Listed below are 10 crystals that contain oxygen together with their band gap, mean nearest-neighbour distance and formation energy. The values come from PBE calculations performed in the unnamed code.

| crystal | structure | band gap (eV) | mean nearest-neighbour distance (Å) | formation energy (eV/atom) |
|---|---|---|---|---|
| MgZnSi4O10 | Amm2 | 3.66 | 1.75 | −2.37 |
| ZrTiO4 | I4_1/a | 3.18 | 1.90 | −3.21 |
| HfTiGaCuO6 | R3 | 1.06 | 1.95 | −2.31 |
| GaInO3 | P6_3/mmc | 1.34 | 2.02 | −1.69 |
| ZrHfTi2O8 | Pmmm | 1.87 | 2.02 | −3.16 |
| ZrSnO4 | I4_1/a | 3.07 | 2.03 | −2.44 |
| Ga2CdO4 | spinel | 1.61 | 2.06 | −1.62 |
| MgCuPb2O4 | P4/mmm | 0.00 | 2.07 | −0.91 |
| BaSc2HfO6 | P4/mmm | 1.60 | 2.15 | −2.85 |
| Ta3O2 | Aem2 | 0.00 | 2.19 | −1.51 |

Of all entries, MgCuPb2O4 shows the highest formation energy (−0.91 eV/atom). At the other end stands ZrTiO4, with −3.21 eV/atom. The formation energies and band gaps broadly run against each other: where the formation energy is higher, the band gap is mostly smaller. The trend does not hold for MgZnSi4O10 and ZrHfTi2O8. Although the formation energy of MgZnSi4O10 is higher (−2.37 eV/atom compared with −3.16 eV/atom), its band gap of 3.66 eV is larger than the 1.87 eV of ZrHfTi2O8.